In this example we consider 8 crystals that contain vanadium. For each of them the density, formation energy and volume per atom were calculated at the MACE-MPA-0+D3(BJ) level using MACE, and the results are collected in the following table.

```
crystal               density (g/cm³)  formation energy (eV/atom)  volume per atom (Å³)
VFeSb (half-Heusler)              8.1                     −0.1579                  15.7
VCu3Se4 (P-43m)                   5.6                     −0.4073                  20.7
VCu3Se3S (R3m)                    5.3                     −0.4586                  20.2
VCu3Se2S2 (Cmm2)                  4.9                     −0.5076                  19.7
VCu3SeS3 (R3m)                    4.5                     −0.5540                  19.3
VSnS4 (P3m1)                      4.2                     −0.6452                  19.7
ScVAs2Br2 (Pm)                    4.8                     −0.7952                  23.5
ZrHfVS6 (P3m1)                    4.7                     −1.3550                  20.1
```

When we compare formation energy and density, we find that the two tend to rise together: a higher formation energy mostly goes with a higher density. The tendency does not hold for every pair. Compare VCu3SeS3 and ScVAs2Br2: VCu3SeS3 has the higher formation energy (−0.5540 eV/atom against −0.7952 eV/atom), while its density is lower (4.5 g/cm³ against 4.8 g/cm³). Among these crystals, the formation energy is highest for VFeSb and lowest for ZrHfVS6, with values of −0.1579 eV/atom and −1.3550 eV/atom respectively.